Here are 19 crystals that contain aluminium. The columns show band gaps. These are calculated values. The method is HSE06@PBE, and the program is GPAW. Before these calculations, the structures were relaxed. The method for that step was PBE. The atomic mass values are not results of the calculations. They follow from the composition in the formula.

| crystal | mean atomic mass (u) | band gap (eV) |
|---|---|---|
| LaAlO3 (Imma) | 43 | 5.590 |
| AlGa2InAsP3 (Cm) | 56 | 1.433 |
| Al3GaP4 (P6_3mc) | 34 | 2.191 |
| Al2Ga2InSb2As3 (Cm) | 78 | 0.827 |
| Al2SiO5 (P-1) | 20 | 7.304 |
| Al5GaN6 (P3m1) | 24 | 4.638 |
| Al4GaSbP4 (Cm) | 42 | 1.345 |
| AlGaAg2O4 (P-3m1) | 47 | 2.198 |
| Al3Ga3Sb3As2P (P31m) | 70 | 0.728 |
| AlPbH2O2F3 (P-1) | 36 | 5.809 |
| GaAlSb2 (P3m1) | 85 | 0.838 |
| Al3Ga3As4P2 (Pmn2_1) | 54 | 2.095 |
| Y3Al3Ga2N8 (P3m1) | 37 | 2.554 |
| Al2BN3 (Cmc2_1) | 18 | 6.019 |
| AlGa3In4As2P6 (Pm) | 64 | 0.834 |
| Al2In2SbAsP2 (Pm) | 68 | 0.936 |
| Al2B3As5 (C2) | 46 | 1.624 |
| AlGa2As2P (P3m1) | 58 | 1.543 |
| Al2Ga3Sb2As3 (Imm2) | 73 | 0.992 |

There is an inverse trend here. Where the mean atomic mass is higher, the band gap is mostly smaller. Not every pair fits. LaAlO3 has the higher mean atomic mass, 43 u compared with 34 u for Al3GaP4. Its band gap, 5.590 eV, is larger than the 2.191 eV of Al3GaP4. 4 of the crystals contain oxygen. Their mean band gap is 5.225 eV. For the others it is 1.906 eV. Al2SiO5 has the largest band gap in the table, at 7.304 eV. Al3Ga3Sb3As2P has the smallest, at 0.728 eV. Not all of these crystals may be possible to make. Calculations of this kind cannot tell. Some are known only on paper.